**Table of bulk modulus and Fermi velocity for a set of crystals of two elements**

For this screening we calculated the bulk modulus and Fermi velocity of 8 crystals of two elements using r2SCAN+D3(BJ) as implemented in VASP 6.6.1, and the results are collected in the table.

| crystal | structure | bulk modulus (GPa) | mean Fermi velocity (×10⁵ m/s) |
|---|---|---|---|
| HfTe2 | CdI2 type | 26.2 | 3.7 |
| Ga2Au | antifluorite | 90.0 | 11.7 |
| CdSe | rock salt | 74.5 | 3.1 |
| Al2Au | antifluorite | 124.1 | 11.2 |
| TlBi2 | P6/mmm | 45.8 | 10.8 |
| LuIn3 | Cu3Au type | 64.7 | 7.4 |
| SnAs | rock salt | 78.6 | 15.5 |
| YI | P-3m1 | 24.5 | 2.0 |

SnAs stands out with the highest Fermi velocity in the table (15.5 ×10⁵ m/s), and YI has the lowest Fermi velocity (2.0 ×10⁵ m/s). There is a general tendency for a higher bulk modulus to come with a higher Fermi velocity, with some exceptions. An exception to this trend shows up with TlBi2 and CdSe. Although TlBi2 has the higher Fermi velocity of the two (10.8 ×10⁵ m/s against 3.1 ×10⁵ m/s), its bulk modulus is lower, at 45.8 GPa against 74.5 GPa. SnAs does not follow the tendency either. Its Fermi velocity of 15.5 ×10⁵ m/s is higher than the 11.2 ×10⁵ m/s of Al2Au, while its bulk modulus of 78.6 GPa is lower than that of Al2Au, which is 124.1 GPa.